**Computed maximum zone-centre phonon frequency without LO shift and lattice parameter a of crystals of space group Fm-3m that contain bromine**

Below are the maximum zone-centre phonon frequency without LO shift and lattice parameter a of 10 crystals of space group Fm-3m that contain bromine. None of these numbers are measured. They come from PBE calculations done in VASP. Unlike the other columns, the mean atomic mass does not depend on the calculations. It is given by the formula.

| crystal | max. phonon at Γ, no LO shift (cm⁻¹) | a (Å) | mean atomic mass (u) |
|---|---|---|---|
| K2PtBr6 | 225 | 10.5723 | 83.6 |
| Ag2SeBr6 | 218 | 10.2185 | 86.0 |
| Rb2SnBr6 | 198 | 10.9992 | 85.5 |
| Cs2SnBr6 | 196 | 11.2504 | 96.0 |
| Cs2LiInBr6 | 182 | 11.0927 | 86.7 |
| K2CuBiBr6 | 170 | 11.0473 | 83.0 |
| Cs2InAgBr6 | 156 | 11.2119 | 96.8 |
| K2InAuBr6 | 156 | 11.0543 | 86.9 |
| Rb2InAuBr6 | 150 | 11.1015 | 96.2 |
| Cs2InAuBr6 | 141 | 11.1776 | 105.7 |

Of all the entries, K2PtBr6 comes out with the highest maximum zone-centre phonon frequency without LO shift (225 cm⁻¹) and Cs2InAuBr6 with the lowest (141 cm⁻¹). Crystals with a higher maximum zone-centre phonon frequency without LO shift tend to have a lower mean atomic mass, though this is a tendency rather than a strict rule. Ag2SeBr6 and K2CuBiBr6 are a case where the trend breaks. Although Ag2SeBr6 has the higher maximum zone-centre phonon frequency without LO shift, at 218 cm⁻¹ versus 170 cm⁻¹, its mean atomic mass is higher, at 86.0 u versus 83.0 u. If you take only the 5 crystals that contain indium, their mean maximum zone-centre phonon frequency without LO shift is 157 cm⁻¹. For the others it is 201 cm⁻¹.

Keep in mind that these results say nothing about whether each crystal can be made. Some of them exist only on paper.